Computed density, formation energy and minimum direct gap for crystals that contain caesium

The density, formation energy and minimum direct gap shown here for 14 crystals that contain caesium were not measured but calculated, with PBE as implemented in VASP.

| crystal | density (g/cm³) | formation energy (eV/atom) | minimum direct gap (eV) |
|---|---|---|---|
| CsLiTa2O6 (Pmm2) | 5.095 | -2.6080 | 3.474 |
| Cs2CdSe2O6 (R-3m) | 4.823 | -1.2797 | 3.538 |
| Cs2InAuI6 (Pmn2_1) | 4.771 | -0.9238 | 0.329 |
| CsPbI2Cl (P4/mmm) | 4.417 | -1.2651 | 1.551 |
| Cs2AgSbBr6 (Fm-3m) | 4.409 | -1.1793 | 1.901 |
| CsPbBrCl2 (P4/mmm) | 4.127 | -1.4998 | 1.871 |
| CsPbCl3 (I4/mcm) | 4.037 | -1.5663 | 2.386 |
| Cs2Zn3SeN2 (P6/mmm) | 3.803 | -0.1623 | 0.331 |
| Cs3As5O9 (P31m) | 3.713 | -1.4616 | 3.205 |
| CsRbMg2Br6 (P-6m2) | 3.626 | -1.7291 | 3.922 |
| CsAlSiO4 (P6_3) | 3.587 | -2.7845 | 4.687 |
| Cs2LaAgCl6 (Fm-3m) | 3.536 | -1.9052 | 3.645 |
| CsK2ScV2O8 (P-3m1) | 3.447 | -2.5951 | 3.167 |
| CsLaCl4 (R-3m) | 3.298 | -2.3066 | 4.015 |

On the whole, the formation energy decreased as the minimum direct gap increased, so that crystals with a larger minimum direct gap mostly had a lower formation energy. An exception to this tendency was Cs2CdSe2O6: its minimum direct gap was larger than that of CsPbCl3 (3.538 eV against 2.386 eV), yet its formation energy was higher (-1.2797 eV/atom against -1.5663 eV/atom). A further exception was CsRbMg2Br6, which had a larger minimum direct gap than CsLiTa2O6 (3.922 eV against 3.474 eV), yet its formation energy of -1.7291 eV/atom was higher than that of CsLiTa2O6, at -2.6080 eV/atom. Averaged over the 5 crystals that contain oxygen, the formation energy was -2.1458 eV/atom, compared with -1.3931 eV/atom for the remaining crystals. Among these crystals, CsAlSiO4 had the lowest formation energy (-2.7845 eV/atom) and Cs2Zn3SeN2 the highest (-0.1623 eV/atom).